Germanium-doped crystals that contain silicon: change in volume per atom and substitution energy

The table below lists the change in volume per atom and substitution energy of 12 germanium-doped crystals that contain silicon, all calculated with PET-OMat-S+D3(BJ) in UPET 0.3.1.

| crystal | crystal structure | defect | change in volume (%) | substitution energy (eV) |
|---|---|---|---|---|
| Si2N2O | Cmc2_1 | Ge-doped, cell of 40 atoms | 1.772 | 6.58 |
| SiC | wurtzite | Ge-doped, cell of 36 atoms | 4.486 | 4.10 |
| Li2SiO3 | Cmc2_1 | Ge-doped, cell of 36 atoms | 1.490 | 3.51 |
| ZnSi2SnO7 | C2 | Ge-doped, cell of 33 atoms | 1.369 | 3.46 |
| Cs2SiF6 | Fm-3m | Ge-doped, cell of 36 atoms | 0.979 | 3.45 |
| ZrHfSi2O8 | I-4 | Ge-doped, cell of 24 atoms | 1.749 | 3.26 |
| Si3N4 | P6_3/m | Ge-doped, cell of 28 atoms | 1.515 | 2.60 |
| CoSi | P2_13 | Ge-doped, cell of 32 atoms | 0.887 | 1.07 |
| Cd2Si2As3P | C2 | Ge-doped, cell of 32 atoms | 0.980 | 1.07 |
| SrSi2 | P4_332 | Ge-doped, cell of 24 atoms | 0.668 | −0.07 |
| NaSi | C2/c | Ge-doped, cell of 32 atoms | 0.269 | −0.27 |
| Si4SnC5 | R3m | Ge-doped, cell of 40 atoms | −1.673 | −1.80 |

Crystals with a larger change in volume per atom tend to have a higher substitution energy as well, though there are exceptions. Counterexample: Ge-doped ZrHfSi2O8, change in volume per atom 1.749 %, substitution energy 3.26 eV, against Ge-doped Li2SiO3, change in volume per atom 1.490 %, substitution energy 3.51 eV. The change in volume per atom is larger for Ge-doped ZrHfSi2O8, the substitution energy lower. The largest change in volume per atom in the table belongs to Ge-doped SiC (4.486 %). The smallest change in volume per atom belongs to Ge-doped Si4SnC5 (−1.673 %). The defects here carry no charge. Energies are given for atoms exchanged with the pure elements.